Data set: crystals that contain oxygen and their effective hole masses

Below are 11 crystals that contain oxygen. Their effective hole masses were computed at the PBE+D3 level with SIESTA. The mean atomic masses require no calculation. They are taken from the formulas.

```
crystal             mean atomic mass (u)  hole mass (mₑ)
ZnCdSiO4 (Imma)                       39            1.08
MgZn2CdO4 (I4/mmm)                    41            0.70
Zn2GaAgO4 (P2/m)                      47            0.68
LiAuO (I4/mmm)                        73            1.87
MgZnSn2O6 (R3)                        42            2.19
SrSnO3 (Pnma)                         51            2.22
MgZnSiO4 (Imma)                       26            1.14
Al2In2SiO8 (C2/m)                     34            2.47
Mg3Zn4O7 (R3m)                        32            0.88
Ba3In2S3O3 (Imm2)                     71            4.79
Ge2As2O (Cmc2_1)                      62            0.33
```

Look at the column for the effective hole mass. Its largest entry, 4.79 mₑ, is that of Ba3In2S3O3. Its smallest entry, 0.33 mₑ, is that of Ge2As2O. Plotting the mean atomic mass against the effective hole mass would give a scattered picture. In this table the two show no clear connection. We should keep one limit in mind. The calculations say nothing about whether each crystal can be made. Some are purely theoretical.